The values of band gaps in this table are calculated, not measured. They come from LDA runs in PySCF for 10 crystals of space group P3m1 that contain sulfur. Structures were relaxed beforehand with PBE+D3(BJ). The column of mean atomic mass comes from the formula, not from the calculations.

```json
[
  {"crystal": "PtSeS", "mean atomic mass (u)": 102, "band gap (eV)": 0.0},
  {"crystal": "NbWSeS3", "mean atomic mass (u)": 75, "band gap (eV)": 0.0},
  {"crystal": "ReMo3Se4S4", "mean atomic mass (u)": 77, "band gap (eV)": 0.0},
  {"crystal": "ZrW3Se5S3", "mean atomic mass (u)": 94, "band gap (eV)": 0.0},
  {"crystal": "Re2SeS3", "mean atomic mass (u)": 91, "band gap (eV)": 0.0},
  {"crystal": "In2SeS", "mean atomic mass (u)": 85, "band gap (eV)": 0.3},
  {"crystal": "WMo3Se2S6", "mean atomic mass (u)": 68, "band gap (eV)": 0.4},
  {"crystal": "Sn3Se4S2", "mean atomic mass (u)": 82, "band gap (eV)": 0.5},
  {"crystal": "Ga2SeS", "mean atomic mass (u)": 63, "band gap (eV)": 0.8},
  {"crystal": "Al2SeS", "mean atomic mass (u)": 41, "band gap (eV)": 1.2}
]
```

In this table, the band gap tends to be smaller where the mean atomic mass is higher. In2SeS has a higher mean atomic mass than NbWSeS3, at 85 u against 75 u. Yet its band gap is larger, at 0.3 eV against 0.0 eV. In the series Al2SeS 1.2 eV, Ga2SeS 0.8 eV, In2SeS 0.3 eV, one element moves down its group of the periodic table. The band gap falls at each step.